The following table holds calculated values. It gives the maximum atomic spin moment and degree of spin polarisation near the Fermi level for 6 crystals of space group P2/m. The calculations used r2SCAN in VASP 6.6.1. The structures used here were not relaxed with the same method. Their relaxation had been done with rev-vdW-DF2. The column for mean atomic mass needs no calculation. It is taken from the chemical formula.

```
crystal  mean atomic mass (u)  max. spin moment of an atom (μB)  degree of spin polarisation (%)
TaCrTe4                123.89                               3.1                               11
NbFeTe4                109.86                               2.5                                3
HfVTe4                 123.31                               1.8                               45
PtReTe4                148.62                               1.3                                0
VPtS4                   62.38                               1.3                               68
NbFeS4                  46.17                               1.2                               67
```

No crystal in the table has a degree of spin polarisation near the Fermi level above that of VPtS4, which is 68 %. None has a degree of spin polarisation near the Fermi level below that of PtReTe4, which is 0 %. The table shows a tendency. The degree of spin polarisation near the Fermi level mostly falls as the mean atomic mass grows. TaCrTe4 and NbFeTe4 form an exception. TaCrTe4 has the higher mean atomic mass of the two, with 123.89 u against 109.86 u. Its degree of spin polarisation near the Fermi level, however, is higher, with 11 % against 3 %. Compare TaCrTe4 with HfVTe4. Their mean atomic mass is close, at 123.89 u and 123.31 u. Their degree of spin polarisation near the Fermi level is clearly different, at 11 % and 45 %.